### Calculated Young's modulus and density for crystals that contain lanthanum

The table below lists the Young's modulus and density of 9 crystals that contain lanthanum, calculated with SevenNet-0 in SevenNet.

<table>
<tr><th>crystal</th><th>structure</th><th>Young's modulus (GPa)</th><th>density (g/cm³)</th></tr>
<tr><td>LaGdO3</td><td>P3m1</td><td>80</td><td>7.350</td></tr>
<tr><td>LaNbInC</td><td>P6_3mc</td><td>84</td><td>7.547</td></tr>
<tr><td>La2Co3AuSi4</td><td>P-4m2</td><td>104</td><td>7.489</td></tr>
<tr><td>La2ScAlO6</td><td>C2/m</td><td>173</td><td>6.006</td></tr>
<tr><td>LaY5Nb2O14</td><td>C2/m</td><td>177</td><td>5.456</td></tr>
<tr><td>La2C2BrN4Cl</td><td>P-1</td><td>73</td><td>4.688</td></tr>
<tr><td>La2ScInO6</td><td>P2_1/c</td><td>156</td><td>6.324</td></tr>
<tr><td>La4PClO4</td><td>C2/m</td><td>50</td><td>5.541</td></tr>
<tr><td>LaAs</td><td>rock salt</td><td>70</td><td>6.018</td></tr>
</table>

In this table, the Young's modulus and the density show no clear relation. Of all the crystals listed, LaNbInC comes out with the highest density (7.547 g/cm³), while La2C2BrN4Cl has the lowest (4.688 g/cm³).